The table covers 9 films with (110) faces. Its columns give the density of states near the Fermi level and work function, computed with PBE in CP2K. Before these calculations, each crystal structure had been relaxed with PBEsol.

```
crystal       crystal structure    film  DOS within 0.2 eV of the Fermi level (states/eV per atom)  work function (eV)
CuAu(110)                P4/mmm   8.0 Å                                                        0.3                5.02
CoSi2(110)             fluorite   3.8 Å                                                        0.6                4.78
TaMo(110)             CsCl type   4.5 Å                                                        1.3                4.57
Ti2AlRu(110)             P4/mmm   8.8 Å                                                        0.9                4.51
TiTaSi4(110)               F222   4.1 Å                                                        0.7                4.24
ZrTaSi4(110)               F222   4.3 Å                                                        0.6                3.93
TiMoN(110)               I4_1md   5.9 Å                                                        1.0                3.47
TiN(110)              rock salt  17.8 Å                                                        0.4                3.08
HfTi2N3(110)             I4/mmm   4.3 Å                                                        0.5                2.38
```

Of all the crystals here, TaMo(110) has the highest density of states near the Fermi level: 1.3 states/eV per atom. At the other end sits CuAu(110), with 0.3 states/eV per atom. These crystals show no clear relation between work function and density of states near the Fermi level.